This table holds calculated values of the density and mean nearest-neighbour distance for 8 crystals of three elements. The calculations were done in UPET at the PET-MAD-S 1.6 level. We should keep in mind that the mean atomic mass comes from the formula alone, not from the calculations.

| crystal | density (g/cm³) | mean nearest-neighbour distance (Å) | mean atomic mass (u) |
|---|---|---|---|
| Hf3MoN4 (Pmn2_1) | 12.586 | 2.243 | 85.9 |
| NbCo6W (P4/mmm) | 11.383 | 2.512 | 78.8 |
| Cu3AuSn4 (P-3m1) | 9.084 | 2.619 | 107.8 |
| TaAl2Ni (I-4m2) | 8.440 | 2.661 | 73.4 |
| LiGa2Ge (Heusler) | 5.158 | 2.840 | 54.8 |
| ZnCd4S5 (Imm2) | 4.658 | 2.459 | 67.5 |
| Al3InN4 (Pm) | 4.506 | 1.913 | 31.5 |
| HfGeO4 (P6_3mc) | 3.476 | 1.763 | 52.5 |

For the density, the two extremes are Hf3MoN4, at 12.586 g/cm³, and HfGeO4, at 3.476 g/cm³. Crystals with a higher density mostly have a higher mean atomic mass as well, although this is a tendency rather than a strict rule. Compare Hf3MoN4 with Cu3AuSn4. Although the density of Hf3MoN4 (12.586 g/cm³) is higher than that of Cu3AuSn4 (9.084 g/cm³), the mean atomic mass of Hf3MoN4 (85.9 u) is lower than that of Cu3AuSn4 (107.8 u). At first sight it may seem odd that Cu3AuSn4 is less dense than Hf3MoN4 although its atoms are heavier. The explanation is that they take up more room, with a volume per atom of 19.7 Å³ against 11.3 Å³. Since density is mean atomic mass divided by volume per atom, this is the whole reason.